Computed lattice parameter c, degree of spin polarisation near the Fermi level and lattice parameter b of selected crystals of space group C222

Using PBEsol as implemented in VASP 6.6.1, the lattice parameter c, degree of spin polarisation near the Fermi level and lattice parameter b of 11 crystals of space group C222 were calculated. The results are shown below.

| crystal | c (Å) | degree of spin polarisation (%) | b (Å) |
|---|---|---|---|
| In8CdFe | 6.660 | 29 | 10.506 |
| Cr3Si4As2 | 6.516 | 38 | 7.769 |
| Ti2NbO6 | 6.434 | 51 | 10.137 |
| Ti2TaCo6 | 6.267 | 71 | 7.823 |
| V2Zn5Pt | 5.591 | 42 | 7.050 |
| Hf2CoPt3Si4 | 5.452 | 10 | 10.040 |
| V2Zn5In | 5.414 | 40 | 8.314 |
| V2Zn5Al | 5.311 | 16 | 8.067 |
| Co2NiCu2Ru3 | 5.083 | 16 | 7.282 |
| MnFe2Ni5 | 4.954 | 38 | 7.122 |
| Fe5Ni3 | 4.942 | 43 | 7.176 |

In this table, the degree of spin polarisation near the Fermi level and the lattice parameter b show no clear relation to each other.